Calculated values of the minimum direct gaps follow for 8 crystals of two elements. The method is HSE06, and the program is VASP 6.6.1. The structures used here are those relaxed with r2SCAN+D3(BJ). The mean atomic mass requires no calculation beyond the formula.

```
crystal	structure	mean atomic mass (u)	minimum direct gap (eV)
MgCl2	Pmma	32	5.82
BaO	P4/nmm	77	4.99
WS2	P6_3/mmc	83	2.30
ZrS3	P2_1/m	47	2.08
GeI4	P-43m	116	1.99
ZrSe3	P2_1/m	82	1.40
InSe	P6_3/mmc	97	1.21
Sb2Te3	C2/m	125	0.55
```

The minimum direct gap tends to fall as the mean atomic mass rises. Compare BaO with ZrS3: the mean atomic mass is 77 u and 47 u, so BaO has the higher mean atomic mass. The minimum direct gap of BaO (4.99 eV) is nevertheless larger than that of ZrS3 (2.08 eV). Highest value of minimum direct gap: MgCl2, 5.82 eV. Lowest value: Sb2Te3, 0.55 eV.